## Crystals of four elements: calculated Poisson's ratio, density, mean nearest-neighbour distance and shear modulus

For 13 crystals of four elements, the Poisson's ratio, density, mean nearest-neighbour distance and shear modulus were calculated with r2SCAN using the unnamed plane-wave code and are given below. Whether every crystal listed here can be synthesized is not established by these calculations. Some are known only as hypothetical structures.

| crystal | structure | Poisson's ratio | density (g/cm³) | mean nearest-neighbour distance (Å) | shear modulus (GPa) |
|---|---|---|---|---|---|
| NaLiAl2O4 | C222_1 | 0.28 | 2.669 | 1.844 | 46 |
| Ca2Mg4Te5S | C2/m | 0.25 | 4.378 | 2.908 | 28 |
| Ga3InAs2P2 | Pm | 0.25 | 4.876 | 2.404 | 45 |
| Ga4In2As3P3 | P1 | 0.25 | 4.928 | 2.421 | 44 |
| LaYNb2O8 | C2 | 0.32 | 5.712 | 1.963 | 53 |
| BaSrLi2Bi2 | P-3m1 | 0.18 | 5.771 | 3.104 | 24 |
| MgZnSn4O10 | Amm2 | 0.32 | 5.775 | 2.009 | 62 |
| Ba2ZrTiO6 | P4/mmm | 0.24 | 6.141 | 2.185 | 108 |
| Ge2SnPbSe4 | P4/mmm | 0.23 | 6.380 | 2.947 | 37 |
| HfTi2Pb3O9 | Cm | 0.31 | 8.675 | 2.010 | 44 |
| ZnCdHgO3 | C2/m | 0.37 | 8.922 | 2.084 | 27 |
| LiLuRhSb | F-43m | 0.28 | 9.694 | 2.827 | 57 |
| TaVMoC2 | R3m | 0.28 | 10.214 | 2.113 | 145 |

Of the crystals listed, ZnCdHgO3 has the highest Poisson's ratio (0.37) and BaSrLi2Bi2 the lowest (0.18). The mean nearest-neighbour distance and the Poisson's ratio tend to run in opposite directions: a larger mean nearest-neighbour distance usually comes with a lower Poisson's ratio. The tendency fails for ZnCdHgO3 and NaLiAl2O4. Although ZnCdHgO3 has the larger mean nearest-neighbour distance, 2.084 Å against 1.844 Å, its Poisson's ratio of 0.37 is higher than the 0.28 of NaLiAl2O4. ZnCdHgO3 and TaVMoC2 have almost the same mean nearest-neighbour distance (2.084 Å and 2.113 Å) but clearly different Poisson's ratio (0.37 and 0.28). Averaged over the 6 crystals that contain oxygen, the Poisson's ratio is 0.31, compared with 0.25 for the rest.